Properties of crystals that contain magnesium: density and band gap

The table lists the density and band gap of 12 crystals that contain magnesium, as calculated with LDA in SIESTA 5.4.2. With LDA, band gaps are usually obtained smaller than measured.

```
crystal     structure  density (g/cm³)  band gap (eV)
MgCoNi2C       P4/mmm            6.815            0.0
Ca3MgF8         Pm-3m            3.439            6.4
MgZn3O4            Pm            5.125            1.5
MgSb2          P2_1/m            5.771            0.0
Mg3ZnO4         P-6m2            3.875            2.5
Mg6HgTe7          R3m            4.451            1.1
MgTiSe3           R-3            4.788            0.3
MgZnGe4O10       Amm2            5.243            1.8
MgV3Cu3Pd        P4mm            7.692            0.0
MgZn2O3        I4/mmm            6.092            2.0
MgHg2PbTe4        R3m            6.577            0.5
MgCd2TeSe2     Cmc2_1            5.234            0.7
```

The density ranges from 3.439 g/cm³ for Ca3MgF8 to 7.692 g/cm³ for MgV3Cu3Pd. Where the density is higher, the band gap is usually smaller. An exception is seen for MgZn2O3 and MgTiSe3: MgZn2O3 has the higher density of the two (6.092 g/cm³ against 4.788 g/cm³), yet its band gap is larger (2.0 eV against 0.3 eV).